Calculations with PBE in VASP 6.6.1 give the mean nearest-neighbour distance, product of resistivity and mean free path and Drude plasma energy of 6 crystals of space group Immm that contain nitrogen. The table collects the results.

```
crystal  mean nearest-neighbour distance (Å)  resistivity × mean free path (×10⁻¹⁶ Ω m²)  Drude plasma energy (eV)
Ti3CN2                                 2.129                                         8.4                     6.059
Hf3CN2                                 2.276                                         9.5                     7.111
Zr3CN2                                 2.307                                         9.6                     6.678
Sc2TiN3                                2.180                                        13.2                     4.897
Zr2InN3                                2.312                                        14.4                     4.702
ZrIn2N3                                2.315                                        17.7                     3.643
```

Crystals with a larger product of resistivity and mean free path tend to have a larger mean nearest-neighbour distance as well. The rule is not strict. Compare Sc2TiN3 and Hf3CN2. The product of resistivity and mean free path of Sc2TiN3 is larger, at 13.2 ×10⁻¹⁶ Ω m² against 9.5 ×10⁻¹⁶ Ω m². Yet its mean nearest-neighbour distance is smaller: 2.180 Å against 2.276 Å.